The following table gives 8 crystals of space group Pm together with their band gap and effective hole mass, as obtained from PBE calculations run in CP2K. The structures themselves come from an earlier relaxation with PBE+D3(BJ), not from the method used for the properties.

| crystal | band gap (eV) | hole mass (mₑ) |
|---|---|---|
| ScSb3Te4Se2 | 0.416 | 0.134 |
| ZrHf3Se4S4 | 0.402 | 0.729 |
| Sn4Se3S5 | 0.735 | 0.598 |
| ZrPtSe2S2 | 0.341 | 0.649 |
| Zr4SeS7 | 0.659 | 0.334 |
| W3MoTe2Se6 | 0.787 | 0.951 |
| Mo2TeSeS2 | 0.558 | 1.000 |
| Zr4Se3S5 | 0.396 | 0.383 |

At one end of the range is Mo2TeSeS2, whose effective hole mass is largest in the table at 1.000 mₑ, and at the other end is ScSb3Te4Se2, whose effective hole mass is smallest, at 0.134 mₑ. There is no obvious tendency connecting band gap and effective hole mass in this table, so one cannot be used to guess the other.

The band gaps here come from PBE, which usually gives values smaller than measured ones.